For 10 crystals of three elements I computed the shear modulus, volume per atom and density with WC. The calculations were carried out in Quantum ESPRESSO, and the table summarizes the results. I obtained the mean atomic mass from the chemical formula alone, not from the calculations.

| crystal | structure | shear modulus (GPa) | volume per atom (Å³) | mean atomic mass (u) | density (g/cm³) |
|---|---|---|---|---|---|
| Hg3PbTe4 | P-43m | 4 | 37.779 | 165 | 7.25 |
| HfRh3B | Pm-3m | 112 | 13.664 | 100 | 12.10 |
| LaRh3B | Pm-3m | 71 | 15.223 | 92 | 10.00 |
| ZrFe2Sn | Heusler | 106 | 14.645 | 80 | 9.12 |
| Sc3PbC | Pm-3m | 82 | 18.357 | 71 | 6.41 |
| Y2PN | P4/mmm | 82 | 18.405 | 56 | 5.03 |
| Sc3SnC | Pm-3m | 87 | 18.049 | 53 | 4.89 |
| RbAlO2 | Fd-3m | 41 | 16.337 | 36 | 3.67 |
| NaLiCl2 | P4/mmm | 18 | 19.778 | 25 | 2.12 |
| KAlO2 | Fd-3m | 36 | 16.143 | 25 | 2.52 |

The shear modulus ranges from 4 GPa for Hg3PbTe4 to 112 GPa for HfRh3B. Crystals with a higher shear modulus tend to have a smaller volume per atom, although the trend is not strict. This does not hold for Y2PN and KAlO2. Although Y2PN has the higher shear modulus (82 GPa against 36 GPa), its volume per atom (18.405 Å³) is larger than that of KAlO2 (16.143 Å³). The comparison of Sc3SnC with LaRh3B runs against the tendency too: the shear modulus is higher for Sc3SnC (87 GPa) than for LaRh3B (71 GPa), but the volume per atom of Sc3SnC (18.049 Å³) is larger than the 15.223 Å³ I calculate for LaRh3B.